To get a feel for how such data can be read, we start from a table of 8 films that contain nickel. Their work function and surface energy were calculated with PBEsol in the unnamed plane-wave code.

```
crystal        crystal structure    film  work function (eV)  surface energy (J/m²)
BeNi(110)              CsCl type   5.5 Å                5.15                    2.6
MnGaNi2(100)              I4/mmm   7.5 Å                4.57                    2.1
Al4Ni5Cu(110)             P4/mmm   8.1 Å                4.82                    1.8
InNiAg(100)                 I4mm   7.9 Å                4.29                    1.3
La2InNi2(100)             P4/mbm  15.0 Å                2.70                    1.2
NiSn(001)                   Pnma   8.7 Å                4.20                    1.2
NiSb2(010)                  Pnnm   6.3 Å                4.41                    1.1
In4Ni(110)                  Ccce   8.2 Å                4.05                    0.7
```

There is a clear trend between the work function and the surface energy. On the whole, the crystals with a larger work function also show a higher surface energy. The comparison of NiSb2(010) with La2InNi2(100) goes against the trend. Although NiSb2(010) has the larger work function of the two, 4.41 eV rather than 2.70 eV, its surface energy is lower: 1.1 J/m² against 1.2 J/m². Among the crystals listed, 3 contain indium. Their work function averages 3.68 eV, compared with 4.63 eV for the others.